Mean nearest-neighbour distance and band gap across sheets that contain silicon

This table holds calculated values of the mean nearest-neighbour distance and band gap for 10 sheets that contain silicon. The calculations were done in VASP at the PBE+D3(BJ) level.

| crystal | form | mean nearest-neighbour distance (Å) | band gap (eV) |
|---|---|---|---|
| Si3As2O9 | 2 layers | 1.66 | 5.074 |
| Hg6Si2O7 | 2 layers | 1.84 | 1.706 |
| SiSnCS | single layer | 2.01 | 0.812 |
| BeSiTeC | 2 layers | 2.02 | 0.000 |
| SiPbCS | single layer | 2.03 | 0.544 |
| SiP | 2 layers | 2.26 | 1.452 |
| Mg2SiSe6S | single layer | 2.33 | 0.792 |
| CdSiS3 | 2 layers | 2.42 | 0.000 |
| ZnSiGe2Te2 | single layer | 2.51 | 0.000 |
| SiTe2 | 2 layers | 2.71 | 0.000 |

If we separate out the 3 crystals that contain tellurium, their band gap averages 0.000 eV. For the rest, the average is 1.483 eV. There is a general tendency for the mean nearest-neighbour distance to be smaller in crystals whose band gap is larger. An exception appears with Mg2SiSe6S and BeSiTeC. The mean nearest-neighbour distance of Mg2SiSe6S is larger (2.33 Å, against 2.02 Å for BeSiTeC), even though Mg2SiSe6S has the larger band gap (0.792 eV, against 0.000 eV).